## Density and mean nearest-neighbour distance of crystals that contain oxygen

The density and mean nearest-neighbour distance given here for 18 crystals that contain oxygen were obtained by calculation, with PET-MAD-S 1.6+D3(BJ) as the method and UPET as the code. It should be kept in mind that these results do not show whether the crystals can all be made, as some are purely theoretical.

| crystal | structure | density (g/cm³) | mean nearest-neighbour distance (Å) |
|---|---|---|---|
| PbTiO3 | Amm2 | 8.13 | 1.98 |
| BiIO | P4/nmm | 8.09 | 2.68 |
| GaInO3 | R32 | 6.98 | 2.02 |
| ZrHfSiGeO8 | I-4 | 6.89 | 1.78 |
| Ba3TiSn2O9 | P4/mmm | 6.87 | 2.18 |
| GeSnO4 | Cmmm | 6.66 | 1.92 |
| BaNaZrBiO6 | F-43m | 6.43 | 2.25 |
| BaZr3O6 | R32 | 6.19 | 2.13 |
| Y2TaNbO8 | C222 | 5.49 | 2.01 |
| SrTiO3 | P4mm | 5.16 | 2.09 |
| Sb2O3 | Fdd2 | 4.92 | 1.96 |
| ZrTiO4 | Cmmm | 4.87 | 1.98 |
| ZrSi3O8 | P2/m | 4.71 | 1.80 |
| LaVO4 | I4_1/amd | 4.67 | 1.83 |
| GeO2 | P4_12_12 | 4.09 | 1.75 |
| NbVO5 | Cm | 4.08 | 1.76 |
| Li2SiO3 | Cmc2_1 | 2.61 | 1.71 |
| LiHO | P4/nmm | 1.61 | 1.28 |

- For most pairs of crystals in the table, the one whose mean nearest-neighbour distance is larger also has the higher density.
- The tendency does not hold for BaNaZrBiO6 and PbTiO3. Here the crystal with the larger mean nearest-neighbour distance is BaNaZrBiO6 (2.25 Å against 1.98 Å), but the density of BaNaZrBiO6 (6.43 g/cm³) is lower than that of PbTiO3 (8.13 g/cm³).
- The tendency is broken by SrTiO3 and ZrHfSiGeO8 as well, since SrTiO3 has the larger mean nearest-neighbour distance (2.09 Å against 1.78 Å) while its density, 5.16 g/cm³, is lower than the 6.89 g/cm³ of ZrHfSiGeO8.
- Although the mean nearest-neighbour distance of PbTiO3 (1.98 Å) is close to that of Sb2O3 (1.96 Å), their density differs clearly, at 8.13 g/cm³ against 4.92 g/cm³.
- Of the crystals in the table, BiIO has the largest mean nearest-neighbour distance, at 2.68 Å, and LiHO the smallest mean nearest-neighbour distance, at 1.28 Å.